Calculations with SevenNet-l3i5 in SevenNet 0.13.0 yield the volume per atom, shear modulus, density and formation energy for 12 crystals of two elements. These values make up the table.

| crystal | volume per atom (Å³) | shear modulus (GPa) | density (g/cm³) | formation energy (eV/atom) |
|---|---|---|---|---|
| CoGe (CsCl type) | 12.346 | 21.5 | 8.8 | -0.10 |
| FeSi (NiAs type) | 11.236 | 82.2 | 6.2 | -0.41 |
| SiSn (Pmma) | 27.298 | 24.1 | 4.5 | 0.13 |
| MnFe6 (C2/m) | 10.800 | 95.5 | 8.6 | -0.04 |
| NbMo3 (P2/m) | 16.424 | 45.2 | 9.6 | -0.09 |
| Ga4C (R-3m) | 19.594 | 10.7 | 4.9 | 0.20 |
| Nb8C5 (R-3m) | 13.627 | 85.6 | 7.5 | -0.51 |
| CaPb3 (Cu3Au type) | 30.839 | 7.2 | 8.9 | -0.32 |
| SiO2 (rutile) | 8.042 | 177.8 | 4.1 | -2.60 |
| Ag8Sn (I4/mmm) | 18.712 | 14.2 | 9.7 | -0.01 |
| SiGe5 (P2/m) | 23.102 | 31.8 | 4.7 | 0.00 |
| YAs (rock salt) | 24.876 | 39.9 | 5.5 | -1.56 |

The shear modulus and the volume per atom broadly run in opposite directions. The tendency does not hold for SiSn and Ga4C. Although the shear modulus is higher for SiSn, at 24.1 GPa compared with 10.7 GPa, its volume per atom of 27.298 Å³ is larger than the 19.594 Å³ of Ga4C. At 177.8 GPa, the shear modulus of SiO2 is the highest in the table. At the other end stands CaPb3, with 7.2 GPa.